The table below lists the refractive index at 193 nm and formation energy of 8 crystals of three elements. All values were calculated with r2SCAN in VASP.

```
crystal          structure  refractive index at 193 nm  formation energy (eV/atom)
In8AgAu               C222                        0.47                      -0.086
In6FeOs             Pmn2_1                        0.86                       0.030
AlCuTe2                R3m                        1.50                      -0.355
ScCuS2               P-4m2                        1.77                      -1.352
VAgO3                  R-3                        2.02                      -1.864
Fe2CoSi              F-43m                        2.19                      -0.330
Al8Pt7Ru             Pm-3m                        2.29                      -0.985
PrGaO3    cubic perovskite                        2.59                      -2.864
```

There is a tendency in the table: where the refractive index at 193 nm is higher, the formation energy is usually lower. It is a tendency, not a strict law, so some crystals may not follow it. One exception is given by Fe2CoSi and ScCuS2, with values of refractive index at 193 nm of 2.19 and 1.77 and values of formation energy of -0.330 eV/atom and -1.352 eV/atom. Here the crystal with the higher refractive index at 193 nm, Fe2CoSi, has the higher formation energy. Among these crystals, the refractive index at 193 nm is highest for PrGaO3, where it reaches 2.59. It is lowest for In8AgAu, at 0.47.